### Table of Young's modulus, lattice parameter a, Poisson's ratio and longitudinal speed of sound for crystals of space group Pmm2 that contain phosphorus

Each row of the table is one of 10 crystals of space group Pmm2 that contain phosphorus. The columns give the Young's modulus, lattice parameter a, Poisson's ratio and longitudinal speed of sound. All entries were obtained with PET-MAD-S 1.6+D3(BJ) in UPET 0.3.1.

```
crystal,Young's modulus (GPa),a (Å),Poisson's ratio,longitudinal speed of sound (km/s)
In6Sb2As3P,63.6,4.361,0.306,4.0
In4SbAsP2,67.0,4.282,0.309,4.2
Ga3In3Sb2As2P2,77.8,4.173,0.280,4.3
GaInAsP,91.3,4.040,0.272,4.8
Al2In2SbAsP2,81.4,4.159,0.289,4.9
AlInAsP,88.6,4.055,0.285,5.2
Al3InSbAsP2,88.7,4.067,0.277,5.4
Al6Sb2As3P,93.6,4.080,0.261,5.5
Al4SbAsP2,98.6,3.993,0.262,6.0
Al4As3P,105.7,3.961,0.257,6.1
```

Sorted by Young's modulus, the table starts with In6Sb2As3P at 63.6 GPa. It ends with Al4As3P at 105.7 GPa. Crystals with a higher Poisson's ratio mostly have a lower Young's modulus. Compare In4SbAsP2 with In6Sb2As3P. In4SbAsP2 has the higher Poisson's ratio of the two, 0.309 against 0.306. Its Young's modulus is still higher, 67.0 GPa against 63.6 GPa. This pair is an exception. Taken together, the 7 crystals that contain indium average 79.8 GPa in Young's modulus. The remaining crystals average 99.3 GPa.